This table holds the band gap and effective electron mass for 6 crystals that contain barium. None of it is measured: the numbers were computed with HLE16, using VASP 6.6.1. We did not relax the structures again here. They come from an earlier relaxation with HSE06. Keep in mind that the mean atomic mass is fixed by the formula and is not an output of the calculations.

| crystal | band gap (eV) | electron mass (mₑ) | mean atomic mass (u) |
|---|---|---|---|
| BaO (NiAs type) | 3.78 | 0.69 | 76.66 |
| BaSr2CaSb2O (I4mm) | 1.54 | 0.37 | 87.45 |
| BaSr3Sb2O (I4mm) | 1.55 | 0.34 | 94.24 |
| BaPb3O4 (I4mm) | 3.07 | 2.00 | 102.87 |
| BaCa3Sb2O (I4mm) | 1.40 | 0.33 | 73.87 |
| BaCaScTaO6 (F-43m) | 3.24 | 0.73 | 49.93 |

- No crystal in the table has an effective electron mass above that of BaPb3O4 (2.00 mₑ) or below that of BaCa3Sb2O (0.33 mₑ).
- If you sort by effective electron mass, you will see the band gap climb along with it for most of the crystals, though not for every one.
- An exception to watch for is BaPb3O4. Its effective electron mass of 2.00 mₑ is above the 0.69 mₑ of BaO, and still its band gap (3.07 eV) is smaller than that of BaO (3.78 eV).
- The 3 crystals that contain antimony have a mean effective electron mass of 0.35 mₑ. The others average 1.14 mₑ.

Calculations of this kind do not tell us whether all of these crystals can be made, and some of them exist only on paper.